### Crystals that contain manganese, calculated maximum atomic spin moments

The table lists maximum atomic spin moments for 15 crystals that contain manganese, calculated with optB88-vdW in SIESTA 5.4.2. All calculations used structures relaxed earlier with PBE. The mean atomic mass column comes from the formula alone.

```
crystal                    mean atomic mass (u)  max. spin moment of an atom (μB)
MnAl9CdMo (P-6m2)                         42.18                               1.3
Mn3CrO8 (C2/m)                            28.73                               2.5
MnFe7 (Cmmm)                              55.73                               2.2
MnRu (Cmmm)                               78.00                               2.8
MnCrAlSb (P2_1)                           63.92                               2.1
MnFePd9Pt (P3m1)                         105.30                               4.1
Mn2Ni2N (Cmmm)                            48.25                               2.7
Mn3CrTe4 (C2/m)                           90.90                               4.0
MnFe3Ni3Pd (P4mm)                         63.12                               3.4
Mn3CoTe4 (C2/m)                           91.77                               3.8
Mn3FeTe4 (C2/m)                           91.38                               4.0
MnNiAs2 (P-3m1)                           65.87                               2.5
Mn3FeSi4 (R3)                             41.62                               0.8
Mn3NiTe4 (C2/m)                           91.74                               3.9
MnHgO3 (cubic perovskite)                 60.70                               2.6
```

At 4.1 μB, the maximum atomic spin moment of MnFePd9Pt is the largest maximum atomic spin moment in the table. At 0.8 μB, that of Mn3FeSi4 is the smallest maximum atomic spin moment. On the whole, the mean atomic mass is higher where the maximum atomic spin moment is larger.

Compared with MnCrAlSb, Mn2Ni2N has the larger maximum atomic spin moment (2.7 μB against 2.1 μB), yet its mean atomic mass of 48.25 u is lower than the 63.92 u of MnCrAlSb. The 4 crystals that contain tellurium have a mean maximum atomic spin moment of 3.9 μB, the others one of 2.5 μB.